The values in this table come from PBE calculations in VASP and cover the mean nearest-neighbour distance and ionisation energy of 12 films with (100) faces.

```
crystal         crystal structure                    film  mean nearest-neighbour distance (Å)  ionisation energy (eV)
SnSiO4(100)                    C2                   9.9 Å                               1.7402                    6.93
MgF2(100)                  rutile                   9.4 Å                               1.9685                    9.51
HfO2(100)                P4_2/nmc                  10.8 Å                               2.0310                    5.83
Sc5AlN6(100)                 C2/m                  13.4 Å                               2.1636                    3.33
Cs2PdI2F4(100)               C2/m                  13.3 Å                               2.3945                    6.13
Al3Ga2As5(100)                  –  8 Å, As at the surface                               2.4619                    5.20
MgCd4TeS4(100)              I-4m2                   4.3 Å                               2.4858                    5.27
Ga2In3As5(100)              I-4m2                   4.3 Å                               2.5335                    5.04
Al2Ga3Sb5(100)              I-4m2                   4.4 Å                               2.6447                    4.95
Te5Se(100)                     P2                  17.4 Å                               2.7493                    4.99
Pb5SeS4(100)                 C2/m                  12.3 Å                               2.7985                    4.78
Sr4Bi2O(100)               I4/mmm                  10.1 Å                               2.8882                    2.76
```

- The highest ionisation energy belongs to MgF2(100) (9.51 eV), the lowest to Sr4Bi2O(100) (2.76 eV).
- Where the mean nearest-neighbour distance is larger, the ionisation energy is mostly lower.
- Ga2In3As5(100) departs from this tendency: its mean nearest-neighbour distance is larger than that of Sc5AlN6(100) (2.5335 Å against 2.1636 Å), yet its ionisation energy is higher (5.04 eV against 3.33 eV).